Computed band gap, mean nearest-neighbour distance, ionisation energy and surface energy, films with (0001) faces

This table holds band gap, mean nearest-neighbour distance, ionisation energy and surface energy of 7 films with (0001) faces, all worked out by calculation in Quantum ESPRESSO with LDA.

```
crystal,crystal structure,film,band gap (eV),mean nearest-neighbour distance (Å),ionisation energy (eV),surface energy (J/m²)
LiNbO3(0001),R-3,9.2 Å,4.04,1.904,7.037,0.4
CdSnO3(0001),R-3,9.9 Å,1.73,2.065,6.729,0.7
In2O3(0001),R-3c,9.6 Å,1.49,2.056,6.718,1.4
Ge3N4(0001),P6_3/m,6.1 Å,1.25,1.769,6.481,2.3
Si3N4(0001),P6_3/m,4.3 Å,1.29,1.658,6.055,3.3
Te(0001),P3_121,6.0 Å,0.54,3.009,5.516,0.3
K3P(0001),P6_3/mmc,14.6 Å,0.28,3.211,2.289,0.3
```

The tendency is for the ionisation energy to be higher in crystals whose band gap is larger. Not every pair follows the tendency. Si3N4(0001) has a larger band gap than Ge3N4(0001) (1.29 eV and 1.25 eV), but its ionisation energy is lower (6.055 eV and 6.481 eV).

Of the crystals listed, LiNbO3(0001) has the largest band gap (4.04 eV). The smallest belongs to K3P(0001) (0.28 eV). Among the crystals, the 3 that contain oxygen average 2.42 eV in band gap. The others average 0.84 eV.